The table lists 14 point defects in crystals that contain sulfur with their defect formation energy and outward shift of the neighbours. Every value comes from my PET-OMat-S+D3(BJ) calculations in UPET.

| crystal | crystal structure | defect | defect formation energy (eV) | mean outward shift of neighbours (Å) |
|---|---|---|---|---|
| ZnCd5S6 | P3m1 | S vacancy (site 4 of 6), cell of 47 atoms | 3.274 | −0.082 |
| NbS2Cl2 | C2/m | S vacancy (site 1 of 2), cell of 29 atoms | 1.175 | −1.089 |
| Sn4Se7S | Pm | S-on-Sn antisite (site 3 of 4), cell of 24 atoms | 2.294 | −0.079 |
| Mo4TeSe4S3 | Pm | S vacancy (site 3 of 3), cell of 23 atoms | 3.731 | −0.002 |
| Hf3Se5S | P3m1 | S vacancy, cell of 62 atoms | 3.742 | 0.302 |
| Ga3InSe3S | P3m1 | Se-on-S antisite, cell of 32 atoms | 0.206 | 0.043 |
| AlGa7Se5S3 | P3m1 | S vacancy (site 2 of 3), cell of 47 atoms | 3.235 | −0.264 |
| In2SeS | P3m1 | In vacancy (site 3 of 4), cell of 31 atoms | 2.453 | −0.786 |
| LiGaS2 | P3m1 | S vacancy (next to 1 Ga and 3 Li), cell of 35 atoms | 1.645 | −0.131 |
| Ga4SeS3 | P3m1 | S vacancy (site 2 of 3), −2.4% biaxial strain in the (0001) plane, cell of 31 atoms | 2.917 | −0.228 |
| TiSn3Se4S4 | P3m1 | Sn vacancy (site 1 of 3), cell of 47 atoms | 2.913 | −0.049 |
| Ga6In2Se5S3 | P3m1 | Se vacancy (site 5 of 5), cell of 47 atoms | 2.821 | −0.358 |
| Sn3Se4S2 | P3m1 | Se vacancy (site 4 of 4), cell of 35 atoms | 1.385 | 0.014 |
| Al2CS | R3m | S vacancy, −2% biaxial strain in the (0001) plane, cell of 27 atoms | 3.482 | −0.233 |

The S vacancy in Hf3Se5S comes out on top in defect formation energy at 3.742 eV, while the Se-on-S antisite in Ga3InSe3S sits at the bottom with 0.206 eV. I looked for a trend between outward shift of the neighbours and defect formation energy, but the values look scattered. All defects here are neutral. I computed their energies with atoms exchanged with the pure elements.